### Computed band gap, birefringence and transverse speed of sound for crystals of space group I-4m2 that contain oxygen

Here we collect band gap, birefringence and transverse speed of sound of 14 crystals of space group I-4m2 that contain oxygen, each value calculated with PBE using VASP 6.6.1.

| crystal | band gap (eV) | birefringence, extraordinary less ordinary index | transverse speed of sound (km/s) |
|---|---|---|---|
| ZrHfO4 | 4.037 | -0.034 | 2.644 |
| LaScAs2O8 | 3.326 | 0.169 | 2.913 |
| HfGeO4 | 2.763 | 0.010 | 2.921 |
| Hf2SiSnO8 | 3.348 | 0.132 | 2.922 |
| TiSnO4 | 2.323 | -0.074 | 3.057 |
| LaTi2TaO8 | 2.517 | 0.214 | 3.061 |
| ZrGeO4 | 2.822 | 0.021 | 3.322 |
| LaTaSi2O8 | 2.974 | 0.084 | 3.435 |
| Y2AsPO8 | 4.051 | 0.129 | 3.532 |
| HfTiSiGeO8 | 2.696 | 0.064 | 3.995 |
| YTaSi2O8 | 3.336 | 0.090 | 4.123 |
| YNbSi2O8 | 2.626 | 0.096 | 4.480 |
| TaNbB2O8 | 2.901 | -0.011 | 4.840 |
| ScNbSi2O8 | 2.855 | 0.069 | 4.901 |

For this set, knowing the transverse speed of sound tells us little about the band gap. For the transverse speed of sound, ScNbSi2O8 leads the table with 4.901 km/s, and ZrHfO4 comes last with 2.644 km/s. For the 3 entries that contain niobium, the mean transverse speed of sound comes to 4.740 km/s. The other entries give 3.266 km/s.